Listed in the table are the mean nearest-neighbour distance and formation energy of 11 crystals that contain arsenic, computed with rev-vdW-DF2 using the VASP code. Do not mistake the mean atomic mass for a computed property, because it comes straight from the formula of each crystal.

| crystal | mean nearest-neighbour distance (Å) | mean atomic mass (u) | formation energy (eV/atom) |
|---|---|---|---|
| Na2La2AsCl5 (I4/mmm) | 2.836 | 57.6 | -1.928 |
| AsSI (Pnma) | 2.524 | 78.0 | -0.379 |
| Mo3As2P (P-62c) | 2.515 | 78.1 | -0.356 |
| MnNiAs2S6 (C2) | 2.308 | 45.6 | -0.303 |
| Pb3As4P2Cl4 (P3m1) | 2.409 | 86.5 | -0.162 |
| As2Te2S (Cm) | 2.566 | 87.4 | -0.021 |
| AsS (wurtzite) | 2.302 | 53.5 | 0.299 |
| SnAs2Se5C (P3m1) | 2.634 | 75.0 | 0.342 |
| GaBAs2 (Aem2) | 2.064 | 57.6 | 0.356 |
| CuAsH4 (Cmmm) | 1.833 | 23.8 | 0.505 |
| SiAs2C (Pmn2_1) | 1.990 | 47.5 | 0.553 |

As a rule, though not without exceptions, the crystals whose formation energy is higher have a smaller mean nearest-neighbour distance. One exception is worth pointing out: SnAs2Se5C has a higher formation energy than MnNiAs2S6 (0.342 eV/atom against -0.303 eV/atom), but its mean nearest-neighbour distance is larger, 2.634 Å compared with 2.308 Å. As2Te2S and Mo3As2P likewise do not follow this pattern. With -0.021 eV/atom, As2Te2S has a higher formation energy than Mo3As2P, which has -0.356 eV/atom, but the mean nearest-neighbour distance of As2Te2S (2.566 Å) is larger than that of Mo3As2P (2.515 Å). Na2La2AsCl5 stands out with the largest mean nearest-neighbour distance in the table (2.836 Å), while the smallest mean nearest-neighbour distance belongs to CuAsH4 (1.833 Å).